The elastic constant C33 and Debye temperature given here for 8 crystals of space group R3m are computed values. They come from MACE-MPA-0 calculations carried out with MACE.

| crystal | C33 (GPa) | elastic Debye temperature (K) |
|---|---|---|
| CsScPBr | 63.18 | 210 |
| LuTlSeS | 77.57 | 204 |
| GaInSb2 | 86.10 | 204 |
| SiGe9 | 148.25 | 345 |
| Si9C | 183.22 | 546 |
| TaGaC2 | 208.69 | 366 |
| TaAlWC | 304.17 | 302 |
| HfTa2MoC4 | 563.08 | 587 |

Crystals with a higher Debye temperature tend to have a higher elastic constant C33. The trend is not strict. Si9C and TaAlWC run against this trend. Si9C has the higher Debye temperature (546 K against 302 K). Yet its elastic constant C33 is lower, at 183.22 GPa against 304.17 GPa. Splitting the table helps here. The 3 crystals that contain tantalum average 358.65 GPa in elastic constant C33, and the rest average 111.66 GPa.